Computed density of states near the Fermi level and substitution energy of point defects in crystals that contain tellurium

The following table covers 12 point defects in crystals that contain tellurium and gives their density of states near the Fermi level and substitution energy as calculated with r2SCAN+D3(BJ) in GPAW.

```
crystal    crystal structure                      defect  DOS within 0.4 eV of the Fermi level (states/eV per atom)  substitution energy (eV)
TiMoTe2S2               P3m1  Cl-doped, cell of 24 atoms                                                      0.509                       0.5
NbTe2                   C2/m  In-doped, cell of 27 atoms                                                      0.450                       2.4
TiSnTe2S2               P3m1  Cl-doped, cell of 24 atoms                                                      0.449                       0.0
TiTe2              CdI2 type  Se-doped, cell of 27 atoms                                                      0.449                      -0.7
HfTaTe4                P-3m1  Ti-doped, cell of 24 atoms                                                      0.439                       0.4
SnTeS                   P3m1  Sb-doped, cell of 24 atoms                                                      0.393                       0.5
HfTe2              CdI2 type  Sn-doped, cell of 27 atoms                                                      0.304                       2.7
Sn2TeS3                 P3m1  As-doped, cell of 24 atoms                                                      0.275                       1.6
PtTeSe                  P3m1  Rh-doped, cell of 27 atoms                                                      0.255                      -0.3
Pt3TeSe5                P3m1  Bi-doped, cell of 36 atoms                                                      0.241                       1.1
ZrTe2              CdI2 type  Hf-doped, cell of 27 atoms                                                      0.241                       0.2
Hf4TeSe7                P3m1   I-doped, cell of 36 atoms                                                      0.233                       0.6
```

At 0.509 states/eV per atom, the density of states near the Fermi level of Cl-doped TiMoTe2S2 is the highest in the set. I-doped Hf4TeSe7 has the lowest, 0.233 states/eV per atom. The substitution energy gives no useful indication of the density of states near the Fermi level here. The 3 crystals that contain titanium have a mean density of states near the Fermi level of 0.469 states/eV per atom, the others 0.315 states/eV per atom.

The defects carry no charge. Their energies assume that atoms are exchanged with the pure elements.